On the Debye temperature, elastic constant C11, mean nearest-neighbour distance and bulk modulus of crystals of three elements

The table below lists the Debye temperature, elastic constant C11, mean nearest-neighbour distance and bulk modulus of 15 crystals of three elements, all calculated at the r2SCAN level with the unnamed plane-wave code.

```
crystal       structure  elastic Debye temperature (K)  C11 (GPa)  mean nearest-neighbour distance (Å)  bulk modulus (GPa)
Cs2SnCl6          Fm-3m                         143.25      18.21                               2.7336                11.7
K4CdAs2            R-3m                         171.60      28.94                               2.9938                16.1
Mg2Cd3S5          I-4m2                         257.72      91.72                               2.4898                60.0
LiZnP      half-Heusler                         518.09     138.71                               2.4704                70.0
Al2CuAg            P3m1                         314.04     153.51                               2.6400               108.4
Ti3Al2Mo3           R32                         416.60     247.55                               2.5642               168.2
MoSiAs           P4/nmm                         475.60     258.77                               2.5595               168.4
ZrNiP2           P4/nmm                         505.47     275.90                               2.4498               161.7
ScInO3              R32                         529.35     308.08                               2.0974               183.8
MnFePt6           Fm-3m                         300.27     315.03                               2.7574               235.1
TiTaW2           P4/mmm                         274.33     315.76                               2.7707               228.9
Ti3Co4Pt           R-3m                         393.75     345.77                               2.4072               216.2
TiTaCo6           P-6m2                         509.97     425.39                               2.4456               253.9
TaMo2N3           P-62m                         624.88     643.86                               2.1886               362.2
VW2N3             P-6m2                         628.99     680.83                               2.1361               377.6
```

The elastic constant C11 and the bulk modulus broadly rise together: where the one is higher, the other is usually higher as well. Compare Ti3Co4Pt with MnFePt6. With 345.77 GPa against 315.03 GPa, Ti3Co4Pt has a higher elastic constant C11, yet its bulk modulus of 216.2 GPa is lower than the 235.1 GPa of MnFePt6.